This table brings together 6 films with (110) faces and reports their band gap and ionisation energy, which we compute with WC in GPAW. Before these calculations, the crystal structures had been relaxed with HSE06.

| crystal | crystal structure | film | band gap (eV) | ionisation energy (eV) |
|---|---|---|---|---|
| SiN2(110) | Pa-3 | 6.3 Å | 0.614 | 5.5 |
| AlInP2(110) | I-42d | 8.0 Å | 1.493 | 5.5 |
| ZnBeTe2(110) | I-42d | 6.2 Å | 1.817 | 5.4 |
| GaAlAs2(110) | I-42d | 6.0 Å | 0.324 | 5.2 |
| Ga2GeTe(110) | I-42d | 12.6 Å | 0.584 | 4.5 |
| SrGeF6(110) | Fm-3m | 8.9 Å | 4.347 | 7.4 |

The band gap and the ionisation energy mostly rise together in this table. Compare ZnBeTe2(110) with SiN2(110): the band gap of ZnBeTe2(110), 1.817 eV, exceeds that of SiN2(110), 0.614 eV, yet the ionisation energy of ZnBeTe2(110), 5.4 eV, is lower than the 5.5 eV of SiN2(110). At the top of the range in ionisation energy stands SrGeF6(110) with 7.4 eV. At the bottom stands Ga2GeTe(110) with 4.5 eV.